The table below lists the minimum direct gap and ionisation energy of 8 films that contain oxygen, as calculated with PBEsol in Quantum ESPRESSO.

\begin{tabular}{lrrrr}
\hline
crystal & crystal structure & film & minimum direct gap (eV) & ionisation energy (eV) \\
\hline
YTaO4(010) & P2\_1/c & 9.9 Å & 3.6 & 7.40 \\
AlIn2Cu3O6(100) & C2/m & 15.2 Å & 0.7 & 5.00 \\
PbSO3(010) & P2\_1/m & 10.6 Å & 3.1 & 6.13 \\
La2SO2(11-20) & P-3m1 & 8.0 Å & 2.7 & 4.23 \\
MgSiO3(100) & C2/m & 12.3 Å & 4.7 & 7.75 \\
BaSeO3(010) & P2\_1/m & 11.3 Å & 3.5 & 6.14 \\
CaMoO4(001) & – & 8 Å, O at the surface & 3.3 & 7.44 \\
Ba2Bi2Se3O2(010) & C2/m & 4.2 Å & 2.3 & 5.02 \\
\hline
\end{tabular}

The data indicate that minimum direct gap and ionisation energy tend to increase together. A larger minimum direct gap is mostly accompanied by a higher ionisation energy. This does not hold for YTaO4(010) and CaMoO4(001). The minimum direct gap is 3.6 eV for YTaO4(010) and 3.3 eV for CaMoO4(001), whereas the ionisation energy is 7.40 eV for YTaO4(010) and 7.44 eV for CaMoO4(001), so that the ionisation energy of YTaO4(010) is lower. Of the crystals in the table, MgSiO3(100) has the highest ionisation energy, at 7.75 eV, and La2SO2(11-20) has the lowest, at 4.23 eV.